Volume per atom and maximum zone-centre phonon frequency without LO shift of crystals that contain oxygen, calculated values

The following table gives volume per atom and maximum zone-centre phonon frequency without LO shift for 10 crystals that contain oxygen. The values were obtained from AM05 calculations performed with SIESTA 5.4.2. The mean atomic mass requires no calculation beyond the formula and is given for reference.

| crystal | volume per atom (Å³) | mean atomic mass (u) | max. phonon at Γ, no LO shift (cm⁻¹) |
|---|---|---|---|
| In2O (Pn-3m) | 21.979 | 82 | 319.1 |
| CdO (wurtzite) | 16.377 | 64 | 432.1 |
| ZnCdO2 (P3m1) | 14.019 | 52 | 538.0 |
| Zn3SnO4 (P3m1) | 13.413 | 47 | 545.7 |
| Mg2ZnCdO4 (Pm) | 13.113 | 36 | 574.0 |
| CdSO4 (Pmn2_1) | 12.417 | 35 | 1093.1 |
| CdCuO2 (P4/mmm) | 11.319 | 52 | 596.3 |
| GeSnO4 (Cmmm) | 11.125 | 43 | 753.3 |
| ZnCdCu2O4 (P4/mmm) | 10.403 | 46 | 581.7 |
| ZnO2 (Pa-3) | 9.676 | 32 | 870.2 |

The maximum zone-centre phonon frequency without LO shift ranges from 319.1 cm⁻¹ for In2O to 1093.1 cm⁻¹ for CdSO4. The table shows maximum zone-centre phonon frequency without LO shift and mean atomic mass moving in opposite directions: where the maximum zone-centre phonon frequency without LO shift is higher, the mean atomic mass is mostly lower. CdCuO2 and Mg2ZnCdO4 run against this tendency. The maximum zone-centre phonon frequency without LO shift of CdCuO2 is higher (596.3 cm⁻¹ against 574.0 cm⁻¹), yet its mean atomic mass is higher (52 u against 36 u).